## A computational survey of electron affinity and ionisation energy in sheets that contain sulfur

The table lists the electron affinity and ionisation energy of 13 sheets that contain sulfur, calculated at the PBE+D3(BJ) level with VASP.

| crystal | form | electron affinity (eV) | ionisation energy (eV) |
|---|---|---|---|
| VS2 | single layer | 5.89 | 5.91 |
| ZrTiSn2S8 | single layer | 5.72 | 6.57 |
| ZrHf2Ti2S10 | single layer | 5.51 | 6.11 |
| ZrS2 | parallel, S over S | 5.39 | 6.38 |
| ZrSnSe3S | single layer | 5.19 | 5.97 |
| ZrHfSe3S | single layer | 5.11 | 5.64 |
| Hf2Se3S | 3 layers | 5.11 | 5.55 |
| Bi4Te3S3 | single layer | 4.96 | 5.45 |
| Sb4Se3S3 | single layer | 4.95 | 5.49 |
| PtSn2Se2S4 | single layer | 4.77 | 6.20 |
| Ga3Se2S | 2 layers | 3.96 | 5.60 |
| Ga4TeSe2S | 2 layers | 3.87 | 5.22 |
| SiS2 | single layer | 3.80 | 5.51 |

- Of all entries, VS2 shows the largest electron affinity, 5.89 eV, whereas the electron affinity of SiS2, 3.80 eV, is the smallest.
- In general, the electron affinity is larger where the ionisation energy is higher, although the relation is not strict.
- A counterexample is given by PtSn2Se2S4 and ZrHfSe3S. With an ionisation energy of 6.20 eV, PtSn2Se2S4 exceeds ZrHfSe3S (5.64 eV) in this respect, but its electron affinity, 4.77 eV, is smaller than the 5.11 eV found for ZrHfSe3S.
- For the 5 entries that contain zirconium, the mean electron affinity amounts to 5.38 eV, as against 4.66 eV for the rest.
- The comparison of Hf2Se3S with SiS2 is instructive: the ionisation energy is practically equal (5.55 eV versus 5.51 eV), while the electron affinity differs clearly (5.11 eV versus 3.80 eV).